In this section I turn to 10 crystals that contain oxygen. Their formation energy, minimum direct gap and mean nearest-neighbour distance, as listed below, come from calculations with r2SCAN+D3(BJ)-ATM that I carried out in the unnamed plane-wave code.

| crystal | formation energy (eV/atom) | minimum direct gap (eV) | mean nearest-neighbour distance (Å) |
|---|---|---|---|
| Sn2As2O7 (Fd-3m) | -1.19 | 2.7 | 2.081 |
| Zn3CdO4 (P3m1) | -1.49 | 0.6 | 1.981 |
| NbGaO4 (P2/c) | -2.59 | 3.7 | 1.914 |
| LiBiTeO6 (Imma) | -1.11 | 0.9 | 2.004 |
| Ba2TaBiO6 (C2/m) | -2.81 | 2.9 | 2.167 |
| NbAlO4 (P-1) | -2.99 | 3.4 | 1.794 |
| RbScO2 (P6_3/mmc) | -2.70 | 1.8 | 2.241 |
| Lu2Hf2O7 (Fd-3m) | -3.80 | 3.2 | 2.108 |
| Sc6TeO12 (R-3) | -3.38 | 4.3 | 1.992 |
| Ca2AsH3O6 (P-62m) | -1.80 | 1.6 | 1.442 |

I find that formation energy and minimum direct gap tend to move in opposite directions: where the formation energy is higher, the minimum direct gap is usually smaller. A counterexample: Sn2As2O7 (formation energy -1.19 eV/atom, minimum direct gap 2.7 eV) and Ca2AsH3O6 (formation energy -1.80 eV/atom, minimum direct gap 1.6 eV). The formation energy of Sn2As2O7 is higher, yet its minimum direct gap is larger. The minimum direct gap ranges from 0.6 eV for Zn3CdO4 to 4.3 eV for Sc6TeO12.